Ionisation energy, electron affinity and minimum direct gap across films that contain phosphorus

Computed with AM05 (Quantum ESPRESSO): ionisation energy, electron affinity and minimum direct gap for 9 films that contain phosphorus. Geometries come from an earlier relaxation with PBEsol.

```
crystal         crystal structure                     film  ionisation energy (eV)  electron affinity (eV)  minimum direct gap (eV)
In5As2P3(110)                   –  10 Å, As at the surface                    4.83                   3.927                     1.00
BP(10-10)                wurtzite                   11.0 Å                    4.90                   4.456                     1.39
AlGa4P5(11-20)                R3m                    7.7 Å                    5.36                   4.192                     1.59
InP(110)                        –   10 Å, P at the surface                    5.09                   4.055                     1.14
AlInP2(11-20)                 R3m                    8.0 Å                    5.47                   4.071                     1.71
AlGaPN(11-20)                P3m1                    6.9 Å                    5.18                   3.659                     1.52
In3As2P(100)                 Imm2                    8.5 Å                    4.96                   3.926                     1.04
GaInP2(11-20)                 R3m                    8.0 Å                    5.23                   3.940                     1.59
In5Sb2P3(110)                   –  10 Å, Sb at the surface                    4.17                   3.863                     0.50
```

AlInP2(11-20) has the highest ionisation energy (5.47 eV), In5Sb2P3(110) the lowest (4.17 eV). Crystals with a higher ionisation energy mostly have a larger minimum direct gap too.

One exception is InP(110). Its ionisation energy is higher than that of BP(10-10) (5.09 eV vs 4.90 eV), but its minimum direct gap is smaller (1.14 eV vs 1.39 eV). Split the table: the 3 crystals that contain aluminium average 5.34 eV in ionisation energy, the others 4.86 eV.